Computed density, lattice parameter a and density of states near the Fermi level of selected crystals of space group P-6m2 that contain nickel

The table below gives the density, lattice parameter a and density of states near the Fermi level of 7 crystals of space group P-6m2 that contain nickel, which I calculated with PBEsol in SIESTA 5.4.2. The mean atomic mass column comes from the formula alone, not from the calculations.

```json
[
  {"crystal": "Ni3Ag3Sn2", "density (g/cm³)": 9.907, "a (Å)": 5.671, "mean atomic mass (u)": 92.1, "DOS within 0.2 eV of the Fermi level (states/eV per atom)": 0.629},
  {"crystal": "Ni4Si3Ge3", "density (g/cm³)": 6.487, "a (Å)": 3.740, "mean atomic mass (u)": 53.7, "DOS within 0.2 eV of the Fermi level (states/eV per atom)": 0.291},
  {"crystal": "Ni2TeSe", "density (g/cm³)": 8.246, "a (Å)": 3.836, "mean atomic mass (u)": 81.0, "DOS within 0.2 eV of the Fermi level (states/eV per atom)": 0.643},
  {"crystal": "In2Ni3Cu", "density (g/cm³)": 8.378, "a (Å)": 5.105, "mean atomic mass (u)": 78.2, "DOS within 0.2 eV of the Fermi level (states/eV per atom)": 0.494},
  {"crystal": "Al3Ni2Cu3", "density (g/cm³)": 6.252, "a (Å)": 4.014, "mean atomic mass (u)": 48.6, "DOS within 0.2 eV of the Fermi level (states/eV per atom)": 0.480},
  {"crystal": "Ni6WMo", "density (g/cm³)": 11.389, "a (Å)": 5.029, "mean atomic mass (u)": 79.0, "DOS within 0.2 eV of the Fermi level (states/eV per atom)": 0.878},
  {"crystal": "HfTaNi6", "density (g/cm³)": 12.207, "a (Å)": 5.132, "mean atomic mass (u)": 88.9, "DOS within 0.2 eV of the Fermi level (states/eV per atom)": 0.480}
]
```

Of all entries, Ni3Ag3Sn2 shows the largest lattice parameter a (5.671 Å) and Ni4Si3Ge3 the smallest (3.740 Å). As a rule, a higher density goes with a larger lattice parameter a in this table, with some exceptions. Ni4Si3Ge3 goes against this. Its density is higher than that of Al3Ni2Cu3 (6.487 g/cm³ against 6.252 g/cm³), yet its lattice parameter a is smaller (3.740 Å against 4.014 Å). Ni2TeSe and In2Ni3Cu have nearly the same density (8.246 g/cm³ and 8.378 g/cm³) but clearly different lattice parameter a (3.836 Å and 5.105 Å).